Table of electron affinity, ionisation energy and minimum direct gap for films that contain aluminium

Values of electron affinity, ionisation energy and minimum direct gap for 8 films that contain aluminium are given below. They were computed with VASP using optB88-vdW. All structures had been relaxed beforehand using PBEsol.

```
crystal	crystal structure	film	electron affinity (eV)	ionisation energy (eV)	minimum direct gap (eV)
Al3B5Sb2N10(11-20)	–	7 Å, Sb at the surface	3.04	5.1	2.09
AlBN2(010)	Cm	5.4 Å	3.29	5.4	2.20
Al2CO(11-20)	P-6m2	5.2 Å	3.37	5.0	2.39
Al3B5As2N10(11-20)	–	7 Å, As at the surface	3.66	5.8	2.16
GaAlN2(110)	P4/mmm	16.6 Å	3.80	4.6	1.49
Al2In3SbAs4(010)	Cm	8.5 Å	4.16	5.2	1.13
GaAlAs2(11-20)	R3m	16.0 Å	4.36	5.3	1.08
AlGa2As3(010)	Imm2	6.0 Å	5.13	5.4	0.78
```

Electron affinity and minimum direct gap tend to move in opposite directions across the table. One exception: electron affinity is 3.37 eV for Al2CO(11-20) and 3.04 eV for Al3B5Sb2N10(11-20), while minimum direct gap is 2.39 eV for Al2CO(11-20) and 2.09 eV for Al3B5Sb2N10(11-20), so the minimum direct gap of Al2CO(11-20) is larger despite its larger electron affinity. For the 3 entries that contain gallium, the mean minimum direct gap is 1.12 eV. It is 1.99 eV for all other entries.